The table below lists the maximum atomic spin moment and maximum gap near the Fermi level of 7 iron-doped crystals that contain nitrogen, as calculated with PBE in VASP 6.6.1.

```
crystal     crystal structure                      defect  max. spin moment of an atom (μB)  max. gap near the Fermi level (eV)
Ga2InN3                P6_3mc  Fe-doped, cell of 36 atoms                               3.8                               0.307
Al2GaN3                    R3  Fe-doped, cell of 48 atoms                               3.7                               1.242
Al3Ga2InN6                 P1  Fe-doped, cell of 36 atoms                               3.8                               1.060
Sc3Al2InN6               P3m1  Fe-doped, cell of 36 atoms                               3.7                               1.176
Al3InN4                 P-43m  Fe-doped, cell of 32 atoms                               3.7                               1.198
Si3N4                    P31c  Fe-doped, cell of 28 atoms                               3.1                               2.194
GaAlN2                 Pmc2_1  Fe-doped, cell of 32 atoms                               3.8                               1.136
```

A larger maximum gap near the Fermi level is, for the most part, accompanied by a smaller maximum atomic spin moment. Among all entries, the maximum gap near the Fermi level is largest for Fe-doped Si3N4, with 2.194 eV, and smallest for Fe-doped Ga2InN3, with 0.307 eV.